Computed density and lattice parameter a of crystals of space group P31m that contain phosphorus

The table lists the density and lattice parameter a of 13 crystals of space group P31m that contain phosphorus, calculated with MACE-MPA-0 in MACE. The calculations do not produce the mean atomic mass. The formula determines it.

\begin{tabular}{lrrr}
\hline
crystal & mean atomic mass (u) & density (g/cm³) & a (Å) \\
\hline
B6As2PN3 & 24 & 4.12 & 5.1112 \\
Mg3SiGe2P3N3 & 32 & 3.25 & 6.1729 \\
Al5GaP6 & 33 & 2.59 & 6.7261 \\
Sc2AlGa3P6 & 43 & 3.11 & 6.9063 \\
Al2Ga3InP3N3 & 43 & 4.44 & 6.1362 \\
Al3Ga2InP6 & 43 & 3.31 & 6.8464 \\
Al3GaIn2P6 & 47 & 3.46 & 6.9394 \\
Al6Sb3AsP2 & 55 & 3.62 & 7.1528 \\
Ga6As3P2N & 60 & 4.86 & 6.6681 \\
In6PN5 & 66 & 6.29 & 6.3666 \\
Eu3Zn6As5P & 84 & 6.39 & 7.2882 \\
In6Sb3AsP2 & 99 & 5.21 & 7.7565 \\
Cd2BiPTe6 & 123 & 6.38 & 7.2608 \\
\hline
\end{tabular}

In6Sb3AsP2 has the largest lattice parameter a in the table, at 7.7565 Å, and B6As2PN3 the smallest, at 5.1112 Å. In general, where the lattice parameter a is larger, the mean atomic mass is higher too. Sc2AlGa3P6 and In6PN5 go the other way. Sc2AlGa3P6 has the larger lattice parameter a, 6.9063 Å against 6.3666 Å, and still its mean atomic mass is lower, 43 u against 66 u.